# Elemental crystals: density, Debye temperature and Poisson's ratio

Listed: density, Debye temperature and Poisson's ratio of 8 elemental crystals. All values were calculated with PBEsol in VASP 6.6.1.

| crystal | structure | density (g/cm³) | elastic Debye temperature (K) | Poisson's ratio |
|---|---|---|---|---|
| Cu | P6_3/mmc | 9.3 | 368.89 | 0.346 |
| S | Pm-3m | 3.2 | 319.27 | 0.410 |
| Cu | hcp | 9.3 | 370.81 | 0.343 |
| Ge | P4_2/mnm | 4.7 | 304.03 | 0.250 |
| C | P4_32_12 | 3.6 | 2164.57 | 0.072 |
| Ag | P6_3/mmc | 10.8 | 234.61 | 0.367 |
| Mg | P6_3/mmc | 1.8 | 382.08 | 0.283 |
| Au | hcp | 19.2 | 164.26 | 0.418 |

The density of Au, 19.2 g/cm³, is the highest density in the table. At the other end stands Mg with 1.8 g/cm³. A tendency is seen for the Debye temperature to be lower in crystals whose density is higher. An exception is Cu (hcp): its density is higher than that of S (9.3 g/cm³ against 3.2 g/cm³), yet its Debye temperature is higher (370.81 K against 319.27 K).